We calculated the band gap, density of states near the Fermi level and density of 18 crystals that contain silver with LAK in VASP 6.6.1. The results are collected in the table.

```
crystal         structure  band gap (eV)  DOS within 0.2 eV of the Fermi level (states/eV per atom)  density (g/cm³)
La2ZnAgSb4          P-4m2           0.00                                                        0.2            6.904
NaSc2AgTe2Se2      P4/mmm           0.00                                                        0.2            5.244
MgAg            CsCl type           0.00                                                        0.3            5.756
SrAg2Si2           I4/mmm           0.00                                                        0.3            5.627
LiCuAg               Imma           0.00                                                        0.3            5.615
Li2AlAg             F-43m           0.00                                                        0.3            3.864
Al4Ni3Ag             Cmmm           0.00                                                        0.3            6.127
Hf2Ag              I4/mmm           0.00                                                        0.3           11.969
NbCo2Ag           Heusler           0.00                                                        0.4            9.306
TiAl2Ag            P4/mmm           0.00                                                        0.5            5.264
Ni2AgSn           Heusler           0.00                                                        0.6            9.299
AlNi2Ag             F-43m           0.00                                                        0.6            7.761
AgMo                 Cmmm           0.00                                                        0.7            9.733
TiCu2AgW             I4mm           0.00                                                        0.8           10.140
TiCu2AgMo            I4mm           0.00                                                        0.9            8.207
AgPt3          Cu3Au type           0.00                                                        0.9           17.300
TiTaCu2Ag            I4mm           0.00                                                        1.0            9.686
AgW             CsCl type           0.00                                                        1.1           14.230
```

The density ranges from 3.864 g/cm³ for Li2AlAg to 17.300 g/cm³ for AgPt3. In general, the density of states near the Fermi level is higher where the density is higher. The tendency fails for Hf2Ag and AlNi2Ag. Although Hf2Ag has the higher density, 11.969 g/cm³ against 7.761 g/cm³, its density of states near the Fermi level of 0.3 states/eV per atom is lower than the 0.6 states/eV per atom of AlNi2Ag. TiAl2Ag and La2ZnAgSb4 form another exception. Although La2ZnAgSb4 has the higher density of the two, at 6.904 g/cm³ compared with 5.264 g/cm³, its density of states near the Fermi level of 0.2 states/eV per atom is lower than the 0.5 states/eV per atom of TiAl2Ag. A mean density of 5.754 g/cm³ is found for the 4 crystals that contain aluminium, against 9.215 g/cm³ for the remaining ones.